### Density, volume per atom and formation energy of crystals of space group F-43m

Calculations with optB88-vdW in CP2K 2026.2 give the density, volume per atom and formation energy of the 6 crystals of space group F-43m listed in the table below.

```
crystal   density (g/cm³)  volume per atom (Å³)  formation energy (eV/atom)
TaNb5                9.43                  19.0                        0.17
MgGaAgPt             9.78                  16.9                       -0.29
TiAlIrW             12.50                  15.0                       -0.35
Ga5CuSe8             5.42                  22.9                       -0.45
In5CuSe8             5.62                  26.8                       -0.49
Al5CuSe8             4.55                  21.6                       -0.87
```

A higher density mostly goes together with a smaller volume per atom in this table, although some crystals depart from this. The tendency does not hold for In5CuSe8 and Al5CuSe8. Here the crystal with the higher density, In5CuSe8 (5.62 g/cm³ against 4.55 g/cm³), has the larger volume per atom: 26.8 Å³ against 21.6 Å³. The atoms of In5CuSe8 take up more room than those of Al5CuSe8, yet In5CuSe8 is denser. The explanation is that its atoms are heavier on average, at 90.7 u against 59.3 u, and since density is mean atomic mass over volume per atom, the mass wins. The volume per atom spans a range from 15.0 Å³ for TiAlIrW up to 26.8 Å³ for In5CuSe8. Taking the 3 crystals that contain copper on their own, we find a mean volume per atom of 23.8 Å³. For the remaining crystals the mean is 17.0 Å³.